## Table of estimated Vickers hardness, formation energy and longitudinal speed of sound for crystals that contain gallium

Calculations with PET-MAD-S 1.6 in UPET 0.3.1 were carried out for 11 crystals that contain gallium, and the resulting estimated Vickers hardness, formation energy and longitudinal speed of sound are tabulated below.

```
crystal,structure,estimated Vickers hardness (GPa),formation energy (eV/atom),longitudinal speed of sound (km/s)
Al6GaSbAs6,Cm,5.70,-0.5249,5.3
AlGa2InSb3P,P1,4.18,-0.2464,4.2
Al2Ga2InN5,Imm2,15.44,-0.9100,7.7
Al5Ga2As5P2,R3m,6.34,-0.5938,5.8
AlGa4P5,Imm2,7.38,-0.5639,6.2
AlGa3InAs5,Imm2,5.57,-0.4524,4.7
GaInBSb3,Imm2,4.63,0.1213,4.1
AlGaInAs3,Cm,5.24,-0.4698,4.7
Ga5SbAs4,Cm,5.81,-0.3901,4.6
Ga4As3P,Amm2,6.39,-0.4553,4.9
GaIn4BAs3P3,Cm,5.56,-0.2582,4.8
```

The formation energy mostly decreases as the longitudinal speed of sound increases. This does not hold for GaIn4BAs3P3 and AlGa3InAs5. The longitudinal speed of sound of GaIn4BAs3P3 is higher, 4.8 km/s against 4.7 km/s, while its formation energy is higher, -0.2582 eV/atom against -0.4524 eV/atom. The 7 crystals that contain aluminium have a mean formation energy of -0.5373 eV/atom, the others one of -0.2456 eV/atom.